## Mean nearest-neighbour distance and formation energy for crystals of space group P3m1

We calculated the mean nearest-neighbour distance and formation energy of 13 crystals of space group P3m1. The method was PBE+D3(BJ), and the program was GPAW. The results are in the table. The mean atomic mass came from the formula alone, not from the calculations.

| crystal | mean nearest-neighbour distance (Å) | mean atomic mass (u) | formation energy (eV/atom) |
|---|---|---|---|
| W3MoSe2S6 | 2.428 | 83.1 | -0.87 |
| ZrPtS4 | 2.472 | 69.1 | -1.06 |
| NbPt3Se4S4 | 2.494 | 93.5 | -0.24 |
| ReMoSn2S8 | 2.495 | 64.7 | -0.41 |
| Ge2TeS3 | 2.511 | 61.5 | -0.25 |
| NbWSe3S | 2.521 | 91.0 | -0.78 |
| Hf4Se3S5 | 2.571 | 92.6 | -1.56 |
| Pt5Te4Se5S | 2.579 | 127.5 | -0.37 |
| Sn4SeS7 | 2.594 | 64.9 | -0.53 |
| ZrSeS | 2.595 | 67.4 | -1.52 |
| TiWTe2Se2 | 2.607 | 107.5 | -0.54 |
| Na2CuBr2Cl | 2.744 | 50.8 | -1.28 |
| Bi8TeSe3 | 3.032 | 169.7 | -0.15 |

Knowing the mean nearest-neighbour distance did not help to predict the mean atomic mass here. The two were not clearly related. Of all the crystals, Bi8TeSe3 reached the largest mean nearest-neighbour distance: 3.032 Å. W3MoSe2S6 had the smallest mean nearest-neighbour distance: 2.428 Å. Compare Pt5Te4Se5S with Sn4SeS7. Their mean nearest-neighbour distance values were close, 2.579 Å and 2.594 Å. Their mean atomic mass values, 127.5 u and 64.9 u, were clearly apart.